We calculated the mean nearest-neighbour distance and surface energy of 16 films that contain indium with PET-MAD-S 1.6, using UPET 0.3.1. The results are summarized in the table.

| crystal | crystal structure | film | mean nearest-neighbour distance (Å) | surface energy (J/m²) |
|---|---|---|---|---|
| ScInCu2(110) | Heusler | 4.5 Å | 2.6931 | 1.38 |
| LiInTe2(11-20) | P3m1 | 4.5 Å | 2.6892 | 0.22 |
| GaInSb2(11-20) | R3m | 4.5 Å | 2.6630 | 0.41 |
| GaIn3Sb2As2(010) | Cm | 6.6 Å | 2.5928 | 0.56 |
| InAgSe2(100) | P4/nmm | 3.9 Å | 2.5612 | 0.10 |
| GaIn4As3P2(100) | Imm2 | 4.2 Å | 2.4937 | 0.53 |
| Ga2In2As3P(11-20) | R3m | 10.2 Å | 2.4655 | 0.56 |
| Ga2In3As2P3(010) | Cm | 4.1 Å | 2.3883 | 0.55 |
| In2TeC(11-20) | R3m | 5.9 Å | 2.3265 | 0.67 |
| YScInN3(010) | Imm2 | 9.5 Å | 2.2696 | 1.09 |
| ScInN2(010) | Pmmn | 9.2 Å | 2.2384 | 1.11 |
| Sc2InN3(100) | C2/m | 14.4 Å | 2.2054 | 2.41 |
| GaInAsN(11-20) | P3m1 | 5.7 Å | 2.0682 | 0.71 |
| Al2InPN2(11-20) | P3m1 | 5.2 Å | 1.9612 | 1.10 |
| AlGa3In2N6(10-10) | P31m | 9.9 Å | 1.9267 | 1.62 |
| Al5InN6(10-10) | P31m | 14.4 Å | 1.8754 | 2.34 |

The surface energy is highest for Sc2InN3(100) and lowest for InAgSe2(100), with values of 2.41 J/m² and 0.10 J/m². In most cases, a crystal whose surface energy is higher has a smaller mean nearest-neighbour distance. For ScInCu2(110) and Ga2In3As2P3(010), the relation is reversed. The surface energy of ScInCu2(110) is higher (1.38 J/m² against 0.55 J/m²), but its mean nearest-neighbour distance is larger (2.6931 Å against 2.3883 Å). The 7 crystals that contain nitrogen have a mean surface energy of 1.48 J/m², while the others have a mean of 0.55 J/m².